Volumes per atom across crystals that contain titanium

Here are 12 crystals that contain titanium. We calculated their volumes per atom with MACE-MPA-0, using MACE. Don't count the mean atomic mass as a result. It comes from the formula alone.

| crystal | mean atomic mass (u) | volume per atom (Å³) |
|---|---|---|
| Ti3V2CN4 (R-3m) | 31.4 | 9.38 |
| TiCdSi2O7 (C2) | 29.9 | 11.82 |
| Ti3Ni3SiGe2 (P-6) | 54.8 | 13.77 |
| HfTiPb2O6 (P4mm) | 73.7 | 13.97 |
| TiTaAlC (P-3m1) | 67.0 | 14.08 |
| TiAlCu (P3m1) | 46.1 | 15.07 |
| HfTiWC (R3m) | 105.6 | 15.13 |
| TiPd7 (I4/mmm) | 99.1 | 15.30 |
| HfTiSi2 (Pmmm) | 70.6 | 15.99 |
| Ti6AgIr (Pm-3) | 73.4 | 16.01 |
| SrTiNi2Bi2 (R3m) | 111.8 | 23.34 |
| TiTaTe2Se2 (Pm) | 107.0 | 27.56 |

Put the volume per atom next to the mean atomic mass. Mostly, when one goes up, so does the other. Here's an exception. The volume per atom of Ti6AgIr, 16.01 Å³, is larger than the 15.13 Å³ of HfTiWC. Even so, the mean atomic mass of Ti6AgIr is lower: 73.4 u, where HfTiWC has 105.6 u. Another exception is TiAlCu and HfTiPb2O6. Of the two, TiAlCu has the larger volume per atom, 15.07 Å³ to 13.97 Å³. Yet the mean atomic mass of TiAlCu is lower, 46.1 u to 73.7 u. Here's a pair worth a look. Volume per atom: 15.07 Å³ for TiAlCu, 15.13 Å³ for HfTiWC. Close. Mean atomic mass: 46.1 u and 105.6 u. Not close. For the volume per atom, the two ends are TiTaTe2Se2 at 27.56 Å³ and Ti3V2CN4 at 9.38 Å³.